# Calculated density of states near the Fermi level, work function, mean nearest-neighbour distance and maximum atomic spin moment for films that contain iron

We calculated the density of states near the Fermi level, work function, mean nearest-neighbour distance and maximum atomic spin moment of 10 films that contain iron with PBE, using the unnamed code. The results are collected in the table.

```
crystal          crystal structure                     film  DOS within 0.2 eV of the Fermi level (states/eV per atom)  work function (eV)  mean nearest-neighbour distance (Å)  max. spin moment of an atom (μB)
Fe3CoNiPd(010)                Amm2                    7.4 Å                                                       1.06                4.56                               2.4819                              2.99
Fe5Co(010)                    Cmmm                    8.0 Å                                                       0.97                4.82                               2.4353                              2.76
Hf2Fe3Co5(110)                   –  10 Å, Hf at the surface                                                       0.64                3.71                               2.4347                              2.83
FeNi4Pt2(11-20)               R-3m                    4.0 Å                                                       1.49                4.76                               2.4294                              3.06
TiFeCo2(110)                     –   8 Å, Ti at the surface                                                       0.68                4.25                               2.4204                              2.74
FeMoAs2(100)                Pmn2_1                    6.7 Å                                                       0.82                4.50                               2.3985                              2.32
FeCo(100)                        –   8 Å, Fe at the surface                                                       1.06                4.04                               2.3980                              2.90
FeGe(001)                    P2_13                    7.0 Å                                                       0.78                4.41                               2.3884                              2.00
Fe7Ru2C3(100)                    –   8 Å, Ru at the surface                                                       0.92                4.25                               1.9625                              2.61
MnFeB8(110)                   P2/m                    7.5 Å                                                       0.32                4.95                               1.7373                              0.49
```

As a tendency, a larger maximum atomic spin moment went with a higher density of states near the Fermi level in this table. Hf2Fe3Co5(110) and FeMoAs2(100) went against the tendency. The maximum atomic spin moment was larger for Hf2Fe3Co5(110) (2.83 μB) than for FeMoAs2(100) (2.32 μB), while the density of states near the Fermi level of Hf2Fe3Co5(110) (0.64 states/eV per atom) was lower than that of FeMoAs2(100) (0.82 states/eV per atom). The largest maximum atomic spin moment in the table was found for FeNi4Pt2(11-20), at 3.06 μB. The smallest maximum atomic spin moment was that of MnFeB8(110), at 0.49 μB.